The table lists the maximum shift of a host atom, defect formation energy and outward shift of the neighbours of 7 point defects in crystals that contain aluminium, as calculated with PET-OMat-S in UPET.

```
crystal      crystal structure                                                       defect  max. shift of a host atom (Å)  defect formation energy (eV)  mean outward shift of neighbours (Å)
Ga3AlAs4                 P-43m                                 Al vacancy, cell of 63 atoms                            0.3                          3.09                                 -0.27
Al3SbP2                     Cc            Sb-on-Al antisite (site 1 of 3), cell of 36 atoms                            0.4                          2.19                                  0.24
GaAlP2                    P3m1                   Al vacancy (site 3 of 3), cell of 35 atoms                            0.2                          4.83                                 -0.07
Al2Ga3AsP4                  Cm             Ga-on-P antisite (site 3 of 4), cell of 30 atoms                            0.2                          3.14                                  0.11
AlAs                  wurtzite                          As-on-Al antisite, cell of 36 atoms                            0.1                          3.07                                  0.13
AlPt5P                  P4/mmm                          Pt-on-Al antisite, cell of 28 atoms                            0.1                          3.04                                  0.03
Al3InSb2As2               Pmm2  In-on-As antisite (next to 2 Al and 2 In), cell of 32 atoms                            0.2                          2.15                                  0.14
```

Values of defect formation energy extend from 2.15 eV, calculated for the In-on-As antisite in Al3InSb2As2, up to 4.83 eV, calculated for the Al vacancy in GaAlP2. Crystals with a higher defect formation energy tend to have a smaller outward shift of the neighbours. One departure is seen for the Sb-on-Al antisite in Al3SbP2, whose defect formation energy of 2.19 eV is higher than the 2.15 eV of the In-on-As antisite in Al3InSb2As2, while its outward shift of the neighbours of 0.24 Å is larger than the 0.14 Å of the In-on-As antisite in Al3InSb2As2. Averaged over the 3 crystals that contain gallium, the defect formation energy is 3.69 eV, compared with 2.61 eV for the rest of the table. Neutral defects are assumed throughout, and their energies are referred to the pure elements, with which atoms are exchanged.